## Electronic permittivity, effective electron mass, effective hole mass and minimum optical phonon frequency for a set of crystals of three elements: calculated values

The table below lists the electronic permittivity, effective electron mass, effective hole mass and minimum optical phonon frequency of 10 crystals of three elements, calculated with PBE in the unnamed plane-wave code.

| crystal | electronic relative permittivity | electron mass (mₑ) | hole mass (mₑ) | min. optical phonon at Γ (cm⁻¹) |
|---|---|---|---|---|
| NbAg3Se4 (P-43m) | 5.63 | 1.22 | 0.7 | 41 |
| Sc4In3N7 (C2/m) | 9.62 | 0.91 | 0.5 | 127 |
| Al3GaS6 (R3) | 8.03 | 0.72 | 0.7 | 109 |
| SiPN3 (Amm2) | 4.35 | 0.52 | 0.8 | 66 |
| ZnHg2S3 (C2) | 6.31 | 0.47 | 0.8 | 34 |
| MgGeP2 (Pna2_1) | 9.40 | 0.45 | 0.3 | 77 |
| SiGeO4 (Cmmm) | 3.98 | 0.32 | 1.3 | 183 |
| Al4AsP3 (Amm2) | 8.43 | 0.31 | 0.3 | 87 |
| MgGeN2 (Pna2_1) | 5.09 | 0.24 | 0.6 | 160 |
| YGa5N6 (P3m1) | 6.60 | 0.16 | 0.6 | 33 |

No crystal in the table exceeds the electronic permittivity of Sc4In3N7, which is 9.62, and none falls below that of SiGeO4, which is 3.98. Across the table, the effective hole mass tends to decrease as the electronic permittivity increases, though not in every case. The tendency does not hold for Al3GaS6 and MgGeN2: with 8.03 the electronic permittivity of Al3GaS6 is higher than the 5.09 of MgGeN2, while the effective hole mass of Al3GaS6, 0.7 mₑ, is larger than that of MgGeN2, 0.6 mₑ.